# Band gap, mean nearest-neighbour distance, formation energy and effective electron mass of crystals that contain selenium

Using VASP and PBEsol, the band gap, mean nearest-neighbour distance, formation energy and effective electron mass were calculated for 9 crystals that contain selenium. The results are tabulated below.

| crystal | structure | band gap (eV) | mean nearest-neighbour distance (Å) | formation energy (eV/atom) | electron mass (mₑ) |
|---|---|---|---|---|---|
| CdPb3Te2Se2 | R3m | 0.5 | 3.0257 | -0.4200 | 0.2 |
| ZnCd3Se4 | Pc | 0.6 | 2.5389 | -0.5758 | 0.1 |
| Mg2Zn2CdSe5 | I-4m2 | 1.4 | 2.5072 | -0.8510 | 0.1 |
| Na6AsPSe8 | P-4 | 0.6 | 2.5409 | -0.7080 | 0.4 |
| MgCdSeS | Pc | 1.6 | 2.4941 | -0.9472 | 0.2 |
| K5CuSe3 | P-62m | 0.6 | 2.8607 | -0.8337 | 0.2 |
| CsAlSe2 | Fd-3m | 0.6 | 2.8432 | -0.8200 | 0.2 |
| Mg2CdHgSeS3 | Amm2 | 1.1 | 2.4881 | -0.8639 | 0.2 |
| YAlSe3 | R32 | 1.0 | 2.6252 | -1.2474 | 0.6 |

Among the crystals listed, MgCdSeS has the largest band gap, at 1.6 eV, while CdPb3Te2Se2 has the smallest, at 0.5 eV. Crystals with a larger band gap tend to have a lower formation energy, although the trend is not without exceptions. A case that does not fit is the comparison of Mg2Zn2CdSe5 (band gap 1.4 eV, formation energy -0.8510 eV/atom) with YAlSe3 (band gap 1.0 eV, formation energy -1.2474 eV/atom), where the larger band gap is accompanied by a higher formation energy. Measured band gaps are usually larger than those calculated with PBEsol.